## Calculated maximum atomic spin moment and gap between filled and empty levels for carbon-doped crystals

Below are maximum atomic spin moment and gap between filled and empty levels for 9 carbon-doped crystals. They come from calculations with LDA, carried out in CP2K 2026.2. The crystal structures had been relaxed with PBEsol before these calculations.

| crystal | crystal structure | defect | max. spin moment of an atom (μB) | gap between filled and empty levels (eV) |
|---|---|---|---|---|
| Si5GeN8 | I-4 | C-doped, cell of 28 atoms | 0.69 | 0.67 |
| Si3Ge3N8 | Cc | C-doped, cell of 28 atoms | 0.76 | 0.48 |
| Ge3N4 | P6_3/m | C-doped, cell of 28 atoms | 0.78 | 0.41 |
| Si2GeN4 | P2_1/m | C-doped, cell of 28 atoms | 0.73 | 0.41 |
| ScIn3N4 | P-43m | C-doped, cell of 32 atoms | 0.64 | 0.32 |
| Si3N4 | P6_3/m | C-doped, cell of 28 atoms | 0.70 | 0.26 |
| V3Ga3N8 | Pm | C-doped, cell of 28 atoms | 0.58 | 0.06 |
| AlBN2 | C222 | C-doped, +3% biaxial strain in the (110) plane, cell of 32 atoms | 0.35 | 0.05 |
| Al2GaN3 | Cmc2_1 | C-doped, cell of 36 atoms | 0.48 | 0.00 |

The maximum atomic spin moment is largest for C-doped Ge3N4, with 0.78 μB, and smallest for C-doped AlBN2, with 0.35 μB. Crystals with a larger maximum atomic spin moment tend to have a larger gap between filled and empty levels as well, though not in every case. For C-doped Ge3N4 and C-doped Si5GeN8 the order is different: C-doped Ge3N4 has the larger maximum atomic spin moment (0.78 μB versus 0.69 μB), while its gap between filled and empty levels (0.41 eV) is smaller than that of C-doped Si5GeN8 (0.67 eV). Among the 4 crystals that contain germanium, the mean maximum atomic spin moment is 0.74 μB, compared with 0.55 μB for the remaining ones.